The table below lists the mean nearest-neighbour distance, Poisson's ratio and longitudinal speed of sound of 18 crystals that contain tin, calculated with PBEsol in the unnamed plane-wave code. Unlike the other columns, the mean atomic mass was not calculated but taken from the formula.

```json
[
  {"crystal": "WSnS4 (Imma)", "mean nearest-neighbour distance (Å)": 2.425, "Poisson's ratio": 0.20, "mean atomic mass (u)": 71.8, "longitudinal speed of sound (km/s)": 3.5},
  {"crystal": "Si8SnC3 (Cm)", "mean nearest-neighbour distance (Å)": 1.939, "Poisson's ratio": 0.22, "mean atomic mass (u)": 31.6, "longitudinal speed of sound (km/s)": 8.4},
  {"crystal": "SiGe2Sn (Pmm2)", "mean nearest-neighbour distance (Å)": 2.488, "Poisson's ratio": 0.24, "mean atomic mass (u)": 73.0, "longitudinal speed of sound (km/s)": 4.9},
  {"crystal": "Si8Sn3C (Cm)", "mean nearest-neighbour distance (Å)": 2.223, "Poisson's ratio": 0.24, "mean atomic mass (u)": 49.4, "longitudinal speed of sound (km/s)": 6.3},
  {"crystal": "Sn6Te5Se (C2/m)", "mean nearest-neighbour distance (Å)": 3.063, "Poisson's ratio": 0.25, "mean atomic mass (u)": 119.1, "longitudinal speed of sound (km/s)": 3.7},
  {"crystal": "GeSn3Se8 (C2)", "mean nearest-neighbour distance (Å)": 2.474, "Poisson's ratio": 0.26, "mean atomic mass (u)": 88.4, "longitudinal speed of sound (km/s)": 2.2},
  {"crystal": "Mg2GeSnO6 (R3)", "mean nearest-neighbour distance (Å)": 1.955, "Poisson's ratio": 0.27, "mean atomic mass (u)": 33.6, "longitudinal speed of sound (km/s)": 7.2},
  {"crystal": "Al3Cu2Sn (Fmm2)", "mean nearest-neighbour distance (Å)": 2.578, "Poisson's ratio": 0.28, "mean atomic mass (u)": 54.5, "longitudinal speed of sound (km/s)": 5.5},
  {"crystal": "Zr5Sn3 (P6_3/mcm)", "mean nearest-neighbour distance (Å)": 2.889, "Poisson's ratio": 0.28, "mean atomic mass (u)": 101.5, "longitudinal speed of sound (km/s)": 5.0},
  {"crystal": "Sn3PbS4 (Pm-3m)", "mean nearest-neighbour distance (Å)": 2.891, "Poisson's ratio": 0.28, "mean atomic mass (u)": 86.4, "longitudinal speed of sound (km/s)": 4.2},
  {"crystal": "Ge5SnN8 (I-4)", "mean nearest-neighbour distance (Å)": 1.857, "Poisson's ratio": 0.29, "mean atomic mass (u)": 42.4, "longitudinal speed of sound (km/s)": 6.8},
  {"crystal": "Li2BeSnS4 (I-4)", "mean nearest-neighbour distance (Å)": 2.221, "Poisson's ratio": 0.30, "mean atomic mass (u)": 33.7, "longitudinal speed of sound (km/s)": 5.1},
  {"crystal": "VSnO4 (P-42_1m)", "mean nearest-neighbour distance (Å)": 1.938, "Poisson's ratio": 0.30, "mean atomic mass (u)": 38.9, "longitudinal speed of sound (km/s)": 7.7},
  {"crystal": "Al2SnO5 (Cmcm)", "mean nearest-neighbour distance (Å)": 1.885, "Poisson's ratio": 0.30, "mean atomic mass (u)": 31.6, "longitudinal speed of sound (km/s)": 7.7},
  {"crystal": "CsSnCl3 (Pnma)", "mean nearest-neighbour distance (Å)": 2.825, "Poisson's ratio": 0.30, "mean atomic mass (u)": 71.6, "longitudinal speed of sound (km/s)": 2.7},
  {"crystal": "SnO2 (I-42d)", "mean nearest-neighbour distance (Å)": 1.952, "Poisson's ratio": 0.31, "mean atomic mass (u)": 50.2, "longitudinal speed of sound (km/s)": 2.4},
  {"crystal": "CdCu2SnSeS3 (Cm)", "mean nearest-neighbour distance (Å)": 2.344, "Poisson's ratio": 0.35, "mean atomic mass (u)": 66.7, "longitudinal speed of sound (km/s)": 4.5},
  {"crystal": "V12AlSn3 (Fm-3)", "mean nearest-neighbour distance (Å)": 2.435, "Poisson's ratio": 0.42, "mean atomic mass (u)": 62.2, "longitudinal speed of sound (km/s)": 5.4}
]
```

The lowest longitudinal speed of sound belongs to GeSn3Se8, at 2.2 km/s. The highest belongs to Si8SnC3, at 8.4 km/s. The longitudinal speed of sound and the mean atomic mass mostly move in opposite directions here: when the longitudinal speed of sound is higher, the mean atomic mass tends to be lower.

Compare Zr5Sn3 and SnO2: the longitudinal speed of sound is higher for Zr5Sn3 (5.0 km/s, against 2.4 km/s), but the mean atomic mass is higher (101.5 u, against 50.2 u). Zr5Sn3 and Li2BeSnS4 are a useful pair here: almost the same longitudinal speed of sound (5.0 km/s versus 5.1 km/s), but a clearly different mean atomic mass (101.5 u versus 33.7 u).